Crystals of space group P4/mmm that contain oxygen: volume per atom and formation energy

Calculated volume per atom and formation energy for 12 crystals of space group P4/mmm that contain oxygen. Method r2SCAN, program VASP. Mean atomic mass: taken from the formula, not computed.

| crystal | volume per atom (Å³) | mean atomic mass (u) | formation energy (eV/atom) |
|---|---|---|---|
| NaLaHf2O6 | 13.5 | 61.5 | −3.598 |
| Ba2HfTiO6 | 13.6 | 59.7 | −3.592 |
| BaHf2PbO6 | 14.2 | 79.8 | −3.290 |
| Ba4Ti5PbO15 | 12.7 | 49.4 | −3.272 |
| KNaNb2O6 | 12.5 | 34.4 | −2.791 |
| Ca2NbSnO6 | 13.0 | 38.8 | −2.633 |
| ZrNbPb2O6 | 13.9 | 69.5 | −2.449 |
| SrCaSn2O6 | 13.2 | 46.1 | −2.421 |
| ScTaSn2O6 | 13.3 | 55.9 | −2.409 |
| Ba4Sn5PbO15 | 14.0 | 63.6 | −2.316 |
| MgTiIn2O6 | 11.4 | 39.8 | −1.925 |
| InAgO | 17.4 | 79.6 | −0.338 |

In most rows a larger volume per atom goes with a higher mean atomic mass. Counterexample: volume per atom of Ba2HfTiO6 is larger than that of NaLaHf2O6 (13.6 Å³, 13.5 Å³), yet the mean atomic mass of Ba2HfTiO6 is lower (59.7 u, 61.5 u). Averaged over the 3 crystals that contain titanium, the volume per atom is 12.6 Å³. Over the rest it is 13.9 Å³.

These calculations do not show whether all of these crystals can be made. Some exist only on paper.